The table lists the effective hole mass and effective electron mass of 9 crystals of space group P3m1 that contain sulfur, calculated with r2SCAN+D4 in VASP 6.6.1. The crystal structures had been relaxed beforehand with PBE+D3(BJ). The mean atomic mass is not a result of the calculations but follows from the formula.

```
crystal,mean atomic mass (u),hole mass (mₑ),electron mass (mₑ)
Al4Se3S,47.11,0.49,0.698
Al8Te3Se3S2,56.23,0.33,0.543
Ga4TeSeS2,68.70,0.27,0.171
GaInSeS,73.89,0.29,0.158
Ga3InSe3S,74.12,0.30,0.147
Ga8Te3Se3S2,77.60,0.29,0.165
GaIn3Se3S,85.39,0.25,0.127
In4Se3S,91.03,0.22,0.118
In4TeSeS2,91.25,0.33,0.113
```

On the whole, the effective electron mass falls as the mean atomic mass rises, though not in every case. An exception is Ga8Te3Se3S2: its mean atomic mass is higher than that of GaInSeS (77.60 u against 73.89 u), yet its effective electron mass is larger (0.165 mₑ against 0.158 mₑ).